## Data on crystals of space group P-3m1: density and volume per atom

This table collects the calculated density and volume per atom of 18 crystals of space group P-3m1. All values come from PBE calculations carried out in the unnamed plane-wave code.

```
crystal      density (g/cm³)  volume per atom (Å³)
PdPtSe2                 10.0                  19.0
Al3Pt2                   9.6                  16.3
LuAg3P4                  7.0                  18.6
La2O3                    6.5                  16.6
Ti2RuC3                  6.4                  10.1
In2GeO                   6.0                  21.9
Si3Bi2TeSe2              6.0                  27.2
Cs2Ir2B3Bi2              5.9                  34.3
IrSi4Ge2                 5.2                  20.4
ZnCd2Se2S                5.2                  25.4
Sc2SnS                   4.7                  21.1
Mg5CdSe6                 4.6                  21.4
BaMg2H3                  3.3                  15.8
Sc3BP2                   3.3                  17.5
Sc3Cl2                   2.9                  23.2
Li2AlO2                  2.3                  10.4
NaMg2Si2                 1.9                  22.2
Li3P2                    1.7                  15.8
```

There is no evident connection here between volume per atom and density. Density, in g/cm³, is 1.6605 times the ratio of the mean atomic mass in u to the volume per atom in Å³.

At 34.3 Å³, the volume per atom of Cs2Ir2B3Bi2 is the largest in the table. The volume per atom of Ti2RuC3, at 10.1 Å³, is the smallest. A nearly identical volume per atom need not mean a similar density, as In2GeO (21.9 Å³, 6.0 g/cm³) and NaMg2Si2 (22.2 Å³, 1.9 g/cm³) show. It should be borne in mind that calculations such as these do not establish whether the crystals can be made. Several exist only on paper.